Calculated lattice parameter a and formation energy of crystals of space group P-42m that contain carbon

The table lists the lattice parameter a and formation energy of 7 crystals of space group P-42m that contain carbon, calculated with PET-OMat-S in UPET 0.3.1.

```
crystal,a (Å),formation energy (eV/atom)
GeSnC6,4.157,1.1906
GeSnC14,3.933,0.9939
SiGe5C2,5.112,0.4947
Si5SnC2,4.409,0.3849
Si5Sn2C,5.425,0.3472
Si2Ge5C,5.397,0.2922
Si14SnC,5.402,0.1051
```

With 5.425 Å, Si5Sn2C has the largest lattice parameter a of all, while the lattice parameter a of GeSnC14, 3.933 Å, is the smallest in the table. Crystals with a higher formation energy tend to have a smaller lattice parameter a, though not without exception. GeSnC6 and GeSnC14 depart from this pattern. The formation energy is higher for GeSnC6 (1.1906 eV/atom) than for GeSnC14 (0.9939 eV/atom), yet the lattice parameter a of GeSnC6, at 4.157 Å, is larger than the 3.933 Å found for GeSnC14.